Table 1 gives calculated values of volume per atom and density for 9 crystals of space group Immm. The calculations used PBE and were run in VASP 6.6.1.

| crystal | volume per atom (Å³) | density (g/cm³) |
|---|---|---|
| Cr2MoGe6 | 14.52 | 8.1 |
| Os2Mo | 14.86 | 17.7 |
| YPtC2N2 | 16.51 | 5.6 |
| ZnS | 18.14 | 4.5 |
| Zr | 22.86 | 6.6 |
| LiHf4Br2 | 24.12 | 8.7 |
| Ca2SiSe6 | 32.09 | 3.3 |
| Hf3B2Cl4 | 37.29 | 3.5 |
| RbTlS | 46.16 | 3.9 |

Crystals with a larger volume per atom tend to have a lower density. LiHf4Br2 runs against this tendency when compared with YPtC2N2. Its volume per atom is larger, with 24.12 Å³ as opposed to 16.51 Å³. Its density, however, is higher, with 8.7 g/cm³ as opposed to 5.6 g/cm³.

A larger volume per atom lowers density, and a heavier mean atomic mass raises it. For LiHf4Br2 the second effect dominates, with 125.82 u against 56.00 u for YPtC2N2. It is therefore denser than YPtC2N2. The density ranges from 3.3 g/cm³ for Ca2SiSe6 to 17.7 g/cm³ for Os2Mo.